# Elastic constant C12, Poisson's ratio, transverse speed of sound and elastic constant C44 of crystals of three elements

For 8 crystals of three elements we compute the elastic constant C12, Poisson's ratio, transverse speed of sound and elastic constant C44 with PET-OMAD-S, using UPET 0.3.1, and collect the results in the table below.

```
crystal,C12 (GPa),Poisson's ratio,transverse speed of sound (km/s),C44 (GPa)
Hf2TiC3 (I4/mmm),162.02,0.2113,4.0,138.3
HgAs2O6 (P-31m),138.85,0.3551,2.5,18.9
Ga3InP4 (P-43m),57.51,0.2785,3.0,51.0
GaIn2S3 (P-3m1),44.78,0.3289,2.0,24.4
Sc3TlB (Pm-3m),31.17,0.2293,2.9,40.7
Ge2SnPb2 (R3m),29.97,0.3646,1.3,12.4
ZrSnSe4 (I-4),8.31,0.3342,0.9,8.9
BaLi4N2 (I4_1/amd),1.11,0.3052,2.7,13.8
```

Crystals with a higher elastic constant C44 mostly have a higher transverse speed of sound as well. GaIn2S3 and BaLi4N2 depart from the trend. With an elastic constant C44 of 24.4 GPa, GaIn2S3 exceeds BaLi4N2 (13.8 GPa), yet the transverse speed of sound of GaIn2S3, 2.0 km/s, is lower than that of BaLi4N2, 2.7 km/s. For the elastic constant C44, Hf2TiC3 marks the upper end of the table at 138.3 GPa, and ZrSnSe4 marks the lower end at 8.9 GPa.